The table lists the elastic constant C13, Young's modulus and elastic constant C33 of 8 crystals of three elements, calculated with r2SCAN+rVV10 in the unnamed plane-wave code.

```
crystal          C13 (GPa)  Young's modulus (GPa)  C33 (GPa)
WMoS4 (P-6m2)         10.1                  100.6         49
NbSnS4 (P-3m1)        11.8                   66.5         36
In4Se3S (P3m1)        12.5                   39.5         35
Sb2Te2S (R3m)         21.4                   34.4         39
WPbSe4 (I4_1/a)       30.0                   22.1         33
FeH2O2 (P-3m1)        31.2                   87.8         81
Ni2SeS (P-6m2)       105.8                   41.5        194
ScInO3 (R-3)         123.5                  205.4        249
```

The elastic constant C33 mostly follows the Young's modulus: crystals with a higher Young's modulus generally show a higher elastic constant C33. Not every pair follows the tendency. WMoS4 has the higher Young's modulus (100.6 GPa, compared with 41.5 GPa for Ni2SeS), yet its elastic constant C33 is lower (49 GPa, compared with 194 GPa). The 3 crystals that contain selenium have a mean Young's modulus of 34.4 GPa. For the others, the mean is 98.9 GPa. The Young's modulus ranges from 22.1 GPa for WPbSe4 to 205.4 GPa for ScInO3.